Table of calculated mean nearest-neighbour distance and surface energy: films with (100) faces

Calculations with PET-OMat-S in UPET 0.3.1 were carried out for 16 films with (100) faces. The resulting mean nearest-neighbour distance and surface energy are summarized in the table.

| crystal | crystal structure | film | mean nearest-neighbour distance (Å) | surface energy (J/m²) |
|---|---|---|---|---|
| GaSb(100) | I-4m2 | 8.3 Å | 2.855 | 0.289 |
| SrScSi4(100) | I-4m2 | 8.4 Å | 2.541 | 0.615 |
| SrAl4(100) | I4/mmm | 6.6 Å | 2.805 | 0.765 |
| HfTiO4(100) | P-42_1m | 9.5 Å | 1.898 | 0.847 |
| Y2ScInN4(100) | I4/mmm | 7.2 Å | 2.277 | 0.855 |
| NbAs2(100) | C2/m | 4.1 Å | 2.593 | 0.898 |
| GaNi2As(100) | Pmn2_1 | 3.5 Å | 2.327 | 0.919 |
| ZrGa3(100) | I4/mmm | 4.0 Å | 2.642 | 1.227 |
| TiNiSi2(100) | Pmn2_1 | 9.5 Å | 2.408 | 1.392 |
| Co2NiSi6(100) | I4/mmm | 7.5 Å | 2.310 | 1.542 |
| Ni3Cu4(100) | C2/m | 4.1 Å | 2.438 | 1.921 |
| VNi4Mo(100) | C2/m | 4.2 Å | 2.417 | 2.273 |
| TaNbAsP(100) | Imm2 | 6.7 Å | 2.490 | 2.312 |
| MnMo(100) | Cmmm | 9.3 Å | 2.521 | 2.736 |
| TaW(100) | Cmmm | 9.6 Å | 2.719 | 3.285 |
| WMo(100) | Cmmm | 9.5 Å | 2.648 | 3.525 |

- Values of the surface energy range from 0.289 J/m² for GaSb(100) to 3.525 J/m² for WMo(100).
- When the crystals are compared by surface energy, no consistent pattern in the mean nearest-neighbour distance emerges.
- For the remaining crystals the mean surface energy is 1.297 J/m², whereas for the 3 crystals that contain molybdenum it is 2.845 J/m².